Here you will find 6 crystals of three elements, each with its transverse speed of sound and volume per atom. None of these values are measured. They come from PBEsol calculations run in GPAW.

<table>
<tr><th>crystal</th><th>structure</th><th>transverse speed of sound (km/s)</th><th>volume per atom (Å³)</th></tr>
<tr><td>LiGaSe2</td><td>Ima2</td><td>1.90</td><td>23.0</td></tr>
<tr><td>Mg8Si3Sn</td><td>Pm-3m</td><td>3.96</td><td>22.1</td></tr>
<tr><td>HfNiPb</td><td>half-Heusler</td><td>2.39</td><td>19.1</td></tr>
<tr><td>CsMnF3</td><td>cubic perovskite</td><td>2.47</td><td>16.1</td></tr>
<tr><td>TiRu2W</td><td>P4/mmm</td><td>3.00</td><td>14.3</td></tr>
<tr><td>Si5Ge2C3</td><td>C2</td><td>5.26</td><td>13.9</td></tr>
</table>

Of the crystals listed, LiGaSe2 has the largest volume per atom (23.0 Å³) and Si5Ge2C3 the smallest (13.9 Å³). The transverse speed of sound and the volume per atom mostly move in opposite directions: a higher transverse speed of sound usually comes with a smaller volume per atom. Mg8Si3Sn and CsMnF3 are an example where the tendency fails: the transverse speed of sound of Mg8Si3Sn is higher (3.96 km/s against 2.47 km/s), and still its volume per atom, 22.1 Å³, is larger than the 16.1 Å³ found for CsMnF3.